## Calculated distance to the site's neighbours and change in volume per atom of iron-doped crystals

For 12 iron-doped crystals I computed the distance to the site's neighbours and change in volume per atom with MACE-MPA-0. The calculations were carried out in MACE, and the table summarizes the results.

\begin{tabular}{lrrrr}
\hline
crystal & crystal structure & defect & mean distance to neighbours (Å) & change in volume (\%) \\
\hline
BaTiO3 & Pmm2 & Fe-doped, −3\% biaxial strain in the (100) plane, cell of 40 atoms & 2.03 & 0.22 \\
Sr2PdO3 & Immm & Fe-doped, cell of 30 atoms & 1.99 & 0.06 \\
Al3Cu2Ru & Pmma & Fe-doped, cell of 24 atoms & 2.74 & -0.19 \\
CoNi3Si8 & P4/mmm & Fe-doped, cell of 48 atoms & 2.33 & -0.24 \\
AlGa2As3 & Imm2 & Fe-doped, cell of 30 atoms & 2.41 & -0.76 \\
Al2Cu & I4/mcm & Fe-doped, cell of 24 atoms & 2.49 & -1.01 \\
GaInP2 & Pmn2\_1 & Fe-doped, cell of 32 atoms & 2.33 & -1.06 \\
NbNi3 & Pmmn & Fe-doped, cell of 32 atoms & 2.56 & -1.16 \\
Re2C & P6\_3/mmc & Fe-doped, cell of 24 atoms & 2.04 & -1.72 \\
InAs & zinc blende & Fe-doped, cell of 32 atoms & 2.47 & -1.99 \\
In5As3N2 & R3m & Fe-doped, cell of 30 atoms & 2.19 & -2.21 \\
Si & Cmcm & Fe-doped, cell of 36 atoms & 2.29 & -2.41 \\
\hline
\end{tabular}

The calculated distance to the site's neighbours is smallest for Fe-doped Sr2PdO3, with 1.99 Å, and largest for Fe-doped Al3Cu2Ru, with 2.74 Å. The distance to the site's neighbours and the change in volume per atom show no consistent relation across these crystals. Of the crystals in the table, 3 contain aluminium. Their distance to the site's neighbours averages 2.55 Å, against 2.25 Å for all others.